Table of band gap, ionisation energy and electron affinity for films that contain selenium

The table lists the band gap, ionisation energy and electron affinity of 12 films that contain selenium, calculated with PBE in CP2K 2026.2. Before these calculations, all structures had been relaxed with PBEsol.

| crystal | crystal structure | film | band gap (eV) | ionisation energy (eV) | electron affinity (eV) |
|---|---|---|---|---|---|
| Cd5Te2SeS2(11-20) | R3m | 8.7 Å | 1.447 | 5.33 | 3.9 |
| Sn2Sb2Te4Se(010) | Cm | 6.1 Å | 0.509 | 4.25 | 3.7 |
| LiAsSe2(110) | C2/m | 10.8 Å | 0.532 | 5.07 | 4.5 |
| TiSnSe4(110) | Imma | 7.8 Å | 0.275 | 5.68 | 5.4 |
| Zn5Te4Se(100) | I-4 | 4.7 Å | 2.000 | 5.46 | 3.5 |
| MgZn2Te2Se(010) | Imm2 | 4.3 Å | 1.827 | 5.42 | 3.6 |
| Pt2TeSe2S(010) | Cm | 3.8 Å | 0.573 | 4.64 | 4.1 |
| K4TeSe(11-20) | R-3m | 8.3 Å | 1.684 | 3.75 | 2.1 |
| Pb4SeS3(11-20) | R-3m | 4.2 Å | 1.677 | 4.80 | 3.1 |
| ScInSe3(11-20) | P6_3/mmc | 8.6 Å | 1.066 | 5.26 | 4.2 |
| Ge4SnTe3Se2(010) | Cm | 8.2 Å | 0.643 | 4.62 | 4.0 |
| Sn4PbSe5(100) | I4/mmm | 8.5 Å | 0.694 | 4.47 | 3.8 |

Of all entries, Zn5Te4Se(100) has the largest band gap, 2.000 eV, and TiSnSe4(110) the smallest, 0.275 eV. As a tendency, electron affinity and band gap move in opposite directions across these crystals. The tendency does not hold for ScInSe3(11-20) and Sn2Sb2Te4Se(010). With 4.2 eV against 3.7 eV, ScInSe3(11-20) leads in electron affinity, while its band gap of 1.066 eV is larger than the 0.509 eV of Sn2Sb2Te4Se(010). A mean band gap of 0.530 eV holds for the 4 crystals that contain tin, and a mean of 1.351 eV for all others.